Calculated values of defect formation energy, maximum gap near the Fermi level, outward shift of the neighbours and maximum shift of a host atom are given below for 14 point defects in crystals that contain tellurium. All calculations were performed with PBE in GPAW.

```
crystal	crystal structure	defect	defect formation energy (eV)	max. gap near the Fermi level (eV)	mean outward shift of neighbours (Å)	max. shift of a host atom (Å)
Rb2TeCl6	Fm-3m	Te vacancy, cell of 35 atoms	6.58	2.7	0.411	1.134
Ge5Te4S	Cm	Ge vacancy (site 2 of 5), cell of 29 atoms	0.43	0.7	0.299	0.459
Zn3HgTe4	P3m1	Te-on-Zn antisite (site 1 of 3), cell of 32 atoms	2.47	0.2	0.278	0.377
ZnCdTe2	P3m1	Zn-on-Te antisite (next to 1 Cd and 3 Zn), cell of 36 atoms	3.23	0.5	0.086	0.607
MgCd3Te4	P3m1	Te vacancy (site 1 of 4), cell of 31 atoms	2.58	1.1	0.083	1.399
SnBiSbTe4	–	Bi-on-Sb antisite, sheet, cell of 28 atoms	-0.28	0.7	0.056	0.088
InBi2SbTe3Se3	–	In-on-Te antisite (next to 2 Bi, 2 In and 2 Sb), sheet, cell of 20 atoms	1.50	0.3	0.045	0.459
Zn5TeC2	P-62m	Zn vacancy (site 2 of 2), −2% biaxial strain in the (0001) plane, cell of 23 atoms	1.83	0.4	0.034	0.321
GeBi2Te2Se2	–	Bi vacancy (next to 3 Se and 3 Te), sheet, cell of 27 atoms	1.35	0.3	-0.001	0.599
Bi3SbTe6	–	Te vacancy (site 5 of 6), sheet, cell of 19 atoms	1.30	0.4	-0.071	0.215
GeBiSbTe4	–	Te vacancy (next to 3 Bi), sheet, cell of 27 atoms	1.32	0.4	-0.094	0.155
ZnTe	Imm2	Zn vacancy, −3% biaxial strain in the (110) plane, cell of 31 atoms	1.16	1.2	-0.221	0.250
Cd3TeSeS	P3m1	Cd vacancy (next to 1 S and 3 Te), cell of 23 atoms	2.31	0.4	-0.269	0.318
Cd5HgTe3S3	Pm	Cd vacancy (site 2 of 5), cell of 23 atoms	2.22	0.3	-0.319	1.229
```

In general, the maximum shift of a host atom is larger where the defect formation energy is higher. An exception is seen for the Cd vacancy in Cd3TeSeS and the Bi vacancy in GeBi2Te2Se2: the Cd vacancy in Cd3TeSeS has the higher defect formation energy of the two (2.31 eV against 1.35 eV), yet its maximum shift of a host atom is smaller (0.318 Å against 0.599 Å). A second departure is seen between the Te vacancy in GeBiSbTe4 and the Ge vacancy in Ge5Te4S. The defect formation energy is higher for the Te vacancy in GeBiSbTe4 (1.32 eV) than for the Ge vacancy in Ge5Te4S (0.43 eV), whereas the maximum shift of a host atom is smaller for the Te vacancy in GeBiSbTe4 (0.155 Å) than for the Ge vacancy in Ge5Te4S (0.459 Å). At the top of the range in maximum shift of a host atom stands the Te vacancy in MgCd3Te4 with 1.399 Å. At the bottom stands the Bi-on-Sb antisite in SnBiSbTe4 with 0.088 Å. The defect energies refer to the pure elements as the source and sink of exchanged atoms. The defects are neutral.